This table summarises the ionisation energy, surface energy and band gap of 16 films that contain strontium. Each value comes from a PBEsol calculation run in the unnamed plane-wave code.

| crystal | crystal structure | film | ionisation energy (eV) | surface energy (J/m²) | band gap (eV) |
|---|---|---|---|---|---|
| SrHfO3(001) | Pnma | 11.5 Å | 5.83 | 1.3 | 3.794 |
| SrCaTi2O6(100) | I-42m | 5.4 Å | 5.67 | 0.9 | 3.294 |
| SrTiO3(100) | I4/mcm | 5.5 Å | 5.56 | 1.0 | 3.185 |
| SrCaO4(100) | I422 | 12.1 Å | 3.75 | 1.0 | 2.397 |
| Ba2SrS3(001) | Immm | 13.2 Å | 3.77 | 0.7 | 1.939 |
| SrTaNO2(010) | Pmc2_1 | 11.5 Å | 5.53 | 1.8 | 1.856 |
| SrBiIO2(100) | Cmcm | 11.7 Å | 6.01 | 0.9 | 1.594 |
| SrMg2As2(10-11) | P-3m1 | 6.8 Å | 3.93 | 0.6 | 1.530 |
| Sr2ZnAsP(110) | Cmc2_1 | 4.1 Å | 3.18 | 0.7 | 1.088 |
| SrSnS3(010) | Pnma | 7.7 Å | 5.49 | 0.6 | 1.068 |
| BaSrCa2Sb2O(100) | I4mm | 4.8 Å | 2.45 | 0.7 | 0.785 |
| SrCaZn4P4(010) | C2/m | 6.0 Å | 4.09 | 0.9 | 0.762 |
| Sr2Au2AsP(11-20) | P-6m2 | 4.4 Å | 3.66 | 0.9 | 0.718 |
| SrB2C2(101) | I4/mcm | 8.9 Å | 3.64 | 1.3 | 0.333 |
| BaSrBiCl(110) | P4/mmm | 13.2 Å | 3.29 | 0.3 | 0.292 |
| SrNiO2(001) | Cmcm | 7.4 Å | 3.39 | 1.0 | 0.202 |

The ionisation energy and the band gap broadly move together: crystals with a higher ionisation energy mostly show a larger band gap. The tendency does not hold for SrSnS3(010) and SrCaO4(100). The ionisation energy is 5.49 eV for SrSnS3(010) and 3.75 eV for SrCaO4(100), while the band gap is 1.068 eV and 2.397 eV respectively, so the band gap of SrSnS3(010) is smaller. Another such case is Sr2Au2AsP(11-20). Its ionisation energy is higher than that of Sr2ZnAsP(110) (3.66 eV and 3.18 eV respectively), yet its band gap is smaller (0.718 eV as opposed to 1.088 eV). Although the ionisation energy of SrTiO3(100) (5.56 eV) is close to that of SrSnS3(010) (5.49 eV), their band gap differs markedly: 3.185 eV against 1.068 eV.